**Crystals that contain tellurium: density of states near the Fermi level and formation energy**

We ran r2SCAN+D3(BJ) calculations in GPAW for 10 crystals that contain tellurium, and the table gives their density of states near the Fermi level and formation energy. Unlike the other columns, the mean atomic mass comes from the formula and was not calculated.

| crystal | DOS within 0.2 eV of the Fermi level (states/eV per atom) | formation energy (eV/atom) | mean atomic mass (u) |
|---|---|---|---|
| ReTeSe (P6_3mc) | 0.86 | 0.0192 | 130.93 |
| AlPTe4 (I222) | 0.13 | -0.0691 | 94.73 |
| SnTeSe (P-3m1) | 0.43 | -0.1238 | 108.43 |
| SnTe2 (CdI2 type) | 0.50 | -0.1364 | 124.64 |
| NbWTe4 (Cm) | 0.46 | -0.3199 | 131.19 |
| NbWTe2Se2 (P3m1) | 0.53 | -0.5328 | 114.98 |
| HfWTe2Se2 (P-6m2) | 0.26 | -0.5617 | 129.25 |
| TiWTe2Se2 (P3m1) | 0.21 | -0.6292 | 107.47 |
| TiPtTe2S2 (P2/m) | 0.25 | -0.7664 | 93.71 |
| ZrHfTeSe3 (P3m1) | 0.13 | -1.4276 | 105.70 |

Crystals with a higher density of states near the Fermi level mostly have a higher mean atomic mass as well. An exception appears with NbWTe2Se2 (density of states near the Fermi level 0.53 states/eV per atom, mean atomic mass 114.98 u) and NbWTe4 (density of states near the Fermi level 0.46 states/eV per atom, mean atomic mass 131.19 u): the crystal with the higher density of states near the Fermi level, NbWTe2Se2, has the lower mean atomic mass.

Calculations like these leave open whether every crystal can be made, and a few of them exist only on paper.